## Point defects in crystals that contain aluminium: change in volume per atom, density of states near the Fermi level and distance to the site's neighbours

This screening covers 17 point defects in crystals that contain aluminium. For each crystal, the change in volume per atom, density of states near the Fermi level and distance to the site's neighbours were computed at the HSE06 level using the unnamed plane-wave code.

```
crystal,crystal structure,defect,change in volume (%),DOS within 0.4 eV of the Fermi level (states/eV per atom),mean distance to neighbours (Å)
AlRu,CsCl type,6.25% Sb,1.5,0.5,2.5989
Ti3AlC,Pm-3m,"Cd-doped, cell of 35 atoms",0.6,0.4,2.9896
AlPt3,I4/mcm,"Pb-doped, cell of 32 atoms",2.0,0.4,2.8466
Ti2Al2Cu2PtIr,P-4m2,"Si-doped, cell of 32 atoms",-0.5,0.4,2.6139
CaAl2Ni3,P6/mmm,"Zr-doped, cell of 36 atoms",-1.6,0.3,3.0904
Al,I4/mmm,6.25% Ir,-3.8,0.3,2.7785
TiAl3,I4/mmm,8.33% Hg,2.1,0.3,2.8435
Ti2AlC,P6_3/mmc,"S-doped, cell of 32 atoms",2.0,0.3,2.2502
Al2Pt,antifluorite,25% Zn,0.8,0.3,2.6111
Al2Cu,I4/mcm,6.25% Li,-0.1,0.3,2.9437
Ti5Al2C3,R-3m,"Ge-doped, cell of 40 atoms",-0.6,0.2,2.9466
AlPd,P2_13,"Ni-doped, cell of 32 atoms",-0.9,0.2,2.7401
Al5Mo,R-3c,"Ga-doped, cell of 48 atoms",0.1,0.2,2.7940
Al3Ir,P6_3/mmc,4.17% Ga,0.1,0.2,2.7567
TaAl3,I4/mmm,"Pb-doped, cell of 36 atoms",1.9,0.1,2.8958
AlAs,NiAs type,"Si-doped, cell of 36 atoms",-0.2,0.1,2.5919
NbAlRu2,Heusler,"Ga-doped, cell of 32 atoms",0.0,0.0,2.6648
```

Of all crystals listed, Zr-doped CaAl2Ni3 has the largest distance to the site's neighbours (3.0904 Å). S-doped Ti2AlC has the smallest distance to the site's neighbours (2.2502 Å). Distance to the site's neighbours and change in volume per atom show no clear relation in this table. In distance to the site's neighbours, Al with 6.25% Ir and Ga-doped Al5Mo are almost the same, with 2.7785 Å and 2.7940 Å. In change in volume per atom, they differ markedly, with −3.8 % and 0.1 %.